## Results for point defects in crystals that contain tin: substitution energy and change in volume per atom

Using VASP with PBE, I obtained the substitution energy and change in volume per atom of 9 point defects in crystals that contain tin, listed in the table below.

```
crystal     crystal structure                      defect  substitution energy (eV)  change in volume (%)
Sn2SeS3                  Ima2  Al-doped, cell of 24 atoms                     −0.55                  −2.7
Zn2HgSn3P6              P-4m2  Ga-doped, cell of 24 atoms                      0.01                  −2.1
SnSe                rock salt  In-doped, cell of 32 atoms                      0.14                  −0.4
ZnPt6Sn                P4/mmm  Al-doped, cell of 32 atoms                     −1.45                  −0.1
FeSn                   P6/mmm  Sb-doped, cell of 36 atoms                      0.21                   0.2
SnPbSeS                  Pmm2  Cl-doped, cell of 32 atoms                     −0.21                   0.4
ZnSnO3                    R3c  In-doped, cell of 40 atoms                      1.94                   0.5
Si3GeSn2N8                 Pm  Al-doped, cell of 28 atoms                      0.79                   2.3
Si3Sn2C5                 P3m1   P-doped, cell of 30 atoms                      0.85                   3.7
```

There is a general tendency for the change in volume per atom to be larger when the substitution energy is higher. For Ga-doped Zn2HgSn3P6 and Al-doped ZnPt6Sn, the trend is reversed: Ga-doped Zn2HgSn3P6 has the higher substitution energy of the two (0.01 eV and −1.45 eV), but the change in volume per atom of Ga-doped Zn2HgSn3P6 (−2.1 %) is smaller than that of Al-doped ZnPt6Sn (−0.1 %). P-doped Si3Sn2C5 has the largest change in volume per atom in the table, at 3.7 %, while the smallest change in volume per atom, −2.7 %, belongs to Al-doped Sn2SeS3. All defects considered here are neutral. I give their energies for atoms exchanged with the pure elements.